The band gap, effective electron mass and volume per atom tabulated here were calculated for 6 crystals that contain aluminium. The calculations used vdW-DF3-opt2 and were run in Quantum ESPRESSO 7.5.

```
crystal,band gap (eV),electron mass (mₑ),volume per atom (Å³)
Al3B3SbP2N3 (P31m),0.57,0.277,12.43
Al4PN3 (Pm-3m),0.59,0.252,10.54
Zn2AlAgSe4 (I-42m),1.05,0.106,23.49
Sc2AlB3N6 (P31m),2.40,1.225,9.51
ScAl2B3N6 (P31m),3.56,0.862,8.91
ScAlO3 (R3c),4.73,2.769,9.88
```

On balance, a larger effective electron mass goes with a larger band gap in this set. One departure from the trend involves Al3B3SbP2N3 and Zn2AlAgSe4. The effective electron mass is 0.277 mₑ for Al3B3SbP2N3 and 0.106 mₑ for Zn2AlAgSe4, whereas the band gap is 0.57 eV and 1.05 eV respectively, so the band gap of Al3B3SbP2N3 is smaller despite its larger effective electron mass. If the table is divided according to whether the crystals contain scandium, the 3 that do have a mean band gap of 3.56 eV and the rest 0.74 eV. In terms of band gap, ScAlO3 (4.73 eV) and Al3B3SbP2N3 (0.57 eV) mark the two ends of the range.